## Lattice parameter a and density for a set of crystals of space group Pmc2_1

Here you will find 10 crystals of space group Pmc2_1, each with its lattice parameter a and density. None of these values are measured. They come from optB88-vdW calculations run in CP2K.

```
crystal   a (Å)  density (g/cm³)
ReMoP2I2   3.52            6.967
WMoP2I2    3.53            6.935
PdPtSi2    3.59            9.569
PdRuGe2    3.32            9.031
PdPtGe2    3.73           10.757
AuBS2      3.07            5.568
AgBS2      3.15            3.828
PdIrGe2    3.72           11.028
TiMoSi2    3.88            5.673
Ge2SeS     3.83            4.441
```

The lattice parameter a ranges from 3.07 Å for AuBS2 to 3.88 Å for TiMoSi2. We see no clear connection between the lattice parameter a and the density of these crystals. The mean lattice parameter a is 3.35 Å among the 3 crystals that contain sulfur and 3.61 Å among the others.